# Hafnium vacancies, calculated maximum atomic spin moment and maximum gap near the Fermi level

In the table below, 8 hafnium vacancies are listed together with their maximum atomic spin moment and maximum gap near the Fermi level, which were calculated with r2SCAN using VASP.

\begin{tabular}{lrrrr}
\hline
crystal & crystal structure & defect & max. spin moment of an atom (μB) & max. gap near the Fermi level (eV) \\
\hline
ScHfTaO6 & P4\_2nm & Hf vacancy, cell of 35 atoms & 0.946 & 2.9 \\
ZrHfO4 & Pc & Hf vacancy, cell of 23 atoms & 0.734 & 3.1 \\
Zr2HfTiO8 & I-4 & Hf vacancy, cell of 47 atoms & 0.672 & 2.4 \\
ZrHf3O8 & I-42m & Hf vacancy (site 1 of 2), cell of 23 atoms & 0.670 & 3.2 \\
HfO2 & I4\_1/amd & Hf vacancy, cell of 29 atoms & 0.625 & 3.7 \\
Mg2Hf3O8 & P6\_3mc & Hf vacancy, cell of 25 atoms & 0.625 & 3.7 \\
SrHfO3 & Pnma & Hf vacancy, cell of 39 atoms & 0.616 & 3.8 \\
BaSrHf2O6 & Cmmm & Hf vacancy, cell of 29 atoms & 0.603 & 3.5 \\
\hline
\end{tabular}

The smallest maximum atomic spin moment is obtained for the Hf vacancy in BaSrHf2O6, with 0.603 μB, and the largest for the Hf vacancy in ScHfTaO6, with 0.946 μB. For most entries, a larger maximum atomic spin moment is accompanied by a smaller maximum gap near the Fermi level. The Hf vacancy in HfO2 and the Hf vacancy in BaSrHf2O6 run against this tendency. Although the Hf vacancy in HfO2 has the larger maximum atomic spin moment (0.625 μB, compared with 0.603 μB for the Hf vacancy in BaSrHf2O6), its maximum gap near the Fermi level of 3.7 eV is larger than the 3.5 eV of the Hf vacancy in BaSrHf2O6. The maximum atomic spin moment is nearly the same for the Hf vacancy in Zr2HfTiO8 and the Hf vacancy in ZrHf3O8, at 0.672 μB and 0.670 μB. Their maximum gap near the Fermi level, however, is 2.4 eV and 3.2 eV.